### Crystals of three elements: formation energy and density of states near the Fermi level

This table gathers calculated formation energy and density of states near the Fermi level for 12 crystals of three elements. The calculations were done in VASP with PBEsol. The column with the mean atomic mass needs no calculation, since the formula fixes it.

| crystal | structure | formation energy (eV/atom) | DOS within 0.2 eV of the Fermi level (states/eV per atom) | mean atomic mass (u) |
|---|---|---|---|---|
| TiMnCo | Imma | -0.332 | 1.250 | 53.9 |
| Al2Co3Cu3 | R-3m | -0.125 | 0.816 | 52.7 |
| AlFeMo | I4mm | -0.240 | 0.729 | 59.6 |
| PdIrSi | P-62m | -0.574 | 0.646 | 108.9 |
| Ni2Cu3Ag | Pm | 0.098 | 0.622 | 69.3 |
| Ta2RuW | P4/mmm | -0.270 | 0.440 | 161.7 |
| ZrSiC2 | Pmm2 | 0.355 | 0.403 | 35.8 |
| CaCu2Bi2 | P-3m1 | -0.130 | 0.366 | 117.0 |
| HfMoO4 | Cmmm | -2.676 | 0.330 | 56.4 |
| GaAu4Sn | R3 | -0.063 | 0.302 | 162.7 |
| Al3NiAg | P3m1 | -0.326 | 0.197 | 49.5 |
| NbCrO4 | Cmmm | -2.435 | 0.194 | 34.8 |

TiMnCo has the highest density of states near the Fermi level here, 1.250 states/eV per atom, while NbCrO4 has the lowest density of states near the Fermi level, 0.194 states/eV per atom. For these crystals, the formation energy and the density of states near the Fermi level seem to vary independently of each other. A similar formation energy does not mean a similar density of states near the Fermi level: TiMnCo has -0.332 eV/atom and Al3NiAg has -0.326 eV/atom, but their densities of states near the Fermi level are 1.250 states/eV per atom and 0.197 states/eV per atom.